## Crystals that contain boron compared by minimum direct gaps

The table below lists the minimum direct gaps of 13 crystals that contain boron, calculated with LDA in ABINIT 10.8.3. The crystal structures were relaxed with PBEsol before these calculations. Keep in mind that the mean atomic mass comes straight from the formula, not from the calculations.

| crystal | minimum direct gap (eV) | mean atomic mass (u) |
|---|---|---|
| GaInBP3 (P3m1) | 0.213 | 48 |
| Ga2InB2P5 (I-4m2) | 0.359 | 43 |
| BAs (wurtzite) | 2.170 | 43 |
| InBN2 (P-4m2) | 0.894 | 38 |
| Ga2InB2N5 (I-4m2) | 1.715 | 35 |
| BaTiB2O6 (R-3) | 2.554 | 30 |
| YAl4BN6 (P3m1) | 2.034 | 24 |
| LiGeBO4 (I-4) | 4.959 | 22 |
| BP (wurtzite) | 2.730 | 21 |
| BP (zinc blende) | 3.403 | 21 |
| ScAlB2N4 (Pm) | 2.354 | 19 |
| KBe2BO3F2 (R32) | 5.963 | 17 |
| AlBN2 (P-4m2) | 3.008 | 16 |

The minimum direct gap ranges from 0.213 eV for GaInBP3 up to 5.963 eV for KBe2BO3F2. As a rule, the mean atomic mass goes down as the minimum direct gap goes up, though not in every case. LiGeBO4 and ScAlB2N4 go against this: LiGeBO4 has a minimum direct gap of 4.959 eV and ScAlB2N4 one of 2.354 eV, but the mean atomic mass is 22 u for LiGeBO4 and 19 u for ScAlB2N4, so that of LiGeBO4 is higher. The 3 crystals that contain oxygen have a mean minimum direct gap of 4.492 eV, the others one of 1.888 eV.